How crystals that contain gallium differ in density and mean nearest-neighbour distance

Here are 13 crystals that contain gallium, with their density and mean nearest-neighbour distance as calculated with MACE-MPA-0+D3(BJ) using MACE 0.3.16. Mean atomic mass comes straight from the formula rather than from the calculations.

| crystal | density (g/cm³) | mean atomic mass (u) | mean nearest-neighbour distance (Å) |
|---|---|---|---|
| GaInN2 (R3m) | 6.5 | 53 | 1.997 |
| ScGaN2 (R-3m) | 5.8 | 36 | 2.159 |
| Sc3Ga2N5 (C2/m) | 5.4 | 34 | 2.128 |
| LaSc2GaO6 (R3) | 5.4 | 39 | 2.053 |
| Ga5InAs6 (Pmm2) | 5.3 | 76 | 2.474 |
| Ga4Sb2AsP (P-4m2) | 5.2 | 79 | 2.486 |
| Ga2InAs2P (Imm2) | 5.0 | 73 | 2.456 |
| AlGa2As3 (I-4m2) | 4.7 | 65 | 2.453 |
| GaBAsN (P-6m2) | 4.7 | 42 | 1.886 |
| Al2Ga2SiO8 (Cm) | 4.4 | 27 | 1.802 |
| Rb2KGaF6 (Fm-3m) | 3.8 | 39 | 2.227 |
| Al2Ga2AsP3 (Pm) | 3.6 | 45 | 2.367 |
| Al6GaP7 (Cm) | 2.6 | 32 | 2.355 |

Where the mean nearest-neighbour distance is larger, the mean atomic mass is mostly higher too. The tendency has exceptions, among them Al6GaP7 and GaInN2. Although the mean nearest-neighbour distance of Al6GaP7 is larger, at 2.355 Å against 1.997 Å, its mean atomic mass is lower: 32 u against 53 u. Also at odds with the tendency are ScGaN2 and GaBAsN. Of the two, ScGaN2 has the larger mean nearest-neighbour distance, at 2.159 Å against 1.886 Å for GaBAsN, and yet its mean atomic mass of 36 u is lower than the 42 u of GaBAsN.